**Computed bulk modulus, Young's modulus and mean nearest-neighbour distance of some crystals that contain aluminium**

Calculations with MACE-MPA-0 in MACE give the bulk modulus, Young's modulus and mean nearest-neighbour distance of the 12 crystals that contain aluminium collected in the table.

| crystal | structure | bulk modulus (GPa) | Young's modulus (GPa) | mean nearest-neighbour distance (Å) |
|---|---|---|---|---|
| AlCo6Cu | P4/mmm | 172.7 | 183.4 | 2.50 |
| Ti3Al2Cu | P2/m | 117.8 | 144.3 | 2.73 |
| La2AlPt4Si2Ge | P4mm | 112.3 | 91.2 | 2.66 |
| AlCu5 | P2/m | 128.2 | 115.9 | 2.55 |
| Al2FeCo4Mo | R-3m | 229.3 | 169.3 | 2.49 |
| ScAl4InN6 | Cm | 156.9 | 196.0 | 1.94 |
| V3MnAl2B4 | Cm | 235.3 | 361.4 | 2.04 |
| AlCoNO | Pmc2_1 | 122.3 | 115.0 | 1.87 |
| Zr4Al2CO | P-31m | 122.6 | 169.9 | 2.45 |
| Li3Al2GaO6 | P31m | 93.5 | 122.1 | 1.80 |
| Al3NiPtRh | Amm2 | 183.5 | 130.4 | 2.55 |
| AlGe2Sn | Pmm2 | 64.0 | 54.6 | 2.75 |

Looking down the column for bulk modulus, we find the highest value for V3MnAl2B4 (235.3 GPa) and the lowest for AlGe2Sn (64.0 GPa). Crystals with a higher Young's modulus mostly have a higher bulk modulus as well. The tendency has exceptions. One is Ti3Al2Cu, which has a higher Young's modulus than AlCu5 (144.3 GPa against 115.9 GPa) but a bulk modulus of 117.8 GPa, lower than the 128.2 GPa of AlCu5.